Every value in the table below is a calculated one: VASP 6.6.1 was used with r2SCAN+D3(BJ) to obtain the density, volume per atom and minimum direct gap of 10 crystals that contain tellurium.

```
crystal            density (g/cm³)  volume per atom (Å³)  minimum direct gap (eV)
TeH3CCl3 (P2_1/c)             2.80                 18.45                    3.413
TeCl4 (I4_1/amd)              3.05                 29.29                    3.273
TeI (Aea2)                    5.54                 38.16                    1.345
BTe (R-3m)                    5.56                 20.66                    2.698
Mo2TeS3 (P3m1)                5.90                 19.49                    0.908
In2BiSbTe6 (Pm)               6.74                 32.66                    0.438
Bi2Sb4Te8Se (Cm)              6.76                 32.85                    0.467
BiSbTe3 (C2/m)                6.99                 33.90                    0.430
BiSbTe3 (Cm)                  6.99                 33.88                    0.497
Hf3Te2Se3S (Cm)               7.33                 26.68                    0.453
```

If you sort the table by minimum direct gap, you will find that a larger minimum direct gap generally means a lower density. BiSbTe3 (Cm) and In2BiSbTe6 are an example that does not fit. Although the minimum direct gap of BiSbTe3 (Cm) is larger (0.497 eV, versus 0.438 eV for In2BiSbTe6), its density is higher (6.99 g/cm³, versus 6.74 g/cm³). It helps to split the table in two. Of the crystals, 4 contain antimony, and their mean minimum direct gap is 0.458 eV, whereas the other crystals have a mean of 2.015 eV.